# Outward shift of the neighbours and maximum gap near the Fermi level for magnesium vacancies: calculated values

For 10 magnesium vacancies, the outward shift of the neighbours and maximum gap near the Fermi level were calculated with PBE, using Quantum ESPRESSO, and are collected in the following table.

```
crystal,crystal structure,defect,mean outward shift of neighbours (Å),max. gap near the Fermi level (eV)
MgZn3O4,Pm,"Mg vacancy, cell of 31 atoms",0.2,1.4
Mg2SeS,R3m,"Mg vacancy (next to 3 S and 1 Se), cell of 31 atoms",0.2,2.4
MgZnO2,R-3m,"Mg vacancy, cell of 27 atoms",0.2,2.6
MgF2,P4_2/mnm,"Mg vacancy, cell of 23 atoms",0.2,7.2
MgCdS2,R-3m,"Mg vacancy, cell of 27 atoms",0.2,1.7
MgCu2O4,I4_1/a,"Mg vacancy, cell of 27 atoms",0.1,0.4
Mg2TiGeO6,R3,"Mg vacancy (site 2 of 2), cell of 39 atoms",0.1,3.0
MgZnF4,Cmmm,"Mg vacancy, −2% biaxial strain in the (001) plane, cell of 23 atoms",0.1,5.2
MgSiO3,R32,"Mg vacancy, cell of 39 atoms",0.1,4.5
MgZnCd2Te4,I-4,"Mg vacancy, cell of 31 atoms",-0.2,1.1
```

No clear relation between the maximum gap near the Fermi level and the outward shift of the neighbours can be seen in this table. The largest maximum gap near the Fermi level in the table is found for the Mg vacancy in MgF2 (7.2 eV), and the smallest for the Mg vacancy in MgCu2O4 (0.4 eV).